Table of electron affinity and ionisation energy for films that contain oxygen

This table gives calculated values of the electron affinity and ionisation energy for 9 films that contain oxygen. All values come from PBE calculations run in SIESTA.

```
crystal         crystal structure    film  electron affinity (eV)  ionisation energy (eV)
TiO2(001)                  P2_1/c   5.0 Å                    4.41                    7.18
HfSiO4(010)                  Cmmm  13.1 Å                    5.57                    7.09
MgZn2O3(010)                 Imm2   4.9 Å                    3.66                    5.68
LuTaO4(010)                  C2/c  16.3 Å                    3.49                    6.92
Mg3Zn2O5(110)              I4/mmm   4.3 Å                    2.72                    5.04
MgBe3O4(11-20)               P3m1   5.7 Å                    1.98                    6.32
LiSiNO(100)                Pca2_1   5.2 Å                    2.34                    5.84
NaYO2(11-20)                 R-3m   5.1 Å                    1.47                    3.53
Ba2YTaO6(110)               Fm-3m   9.0 Å                    2.47                    4.92
```

Of all crystals in the table, HfSiO4(010) has the largest electron affinity (5.57 eV), and NaYO2(11-20) has the smallest electron affinity (1.47 eV). In most cases, the crystals whose electron affinity is larger are also those whose ionisation energy is higher. One exception is Mg3Zn2O5(110), whose electron affinity of 2.72 eV is larger than the 1.98 eV of MgBe3O4(11-20), whilst its ionisation energy, 5.04 eV, is lower than 6.32 eV.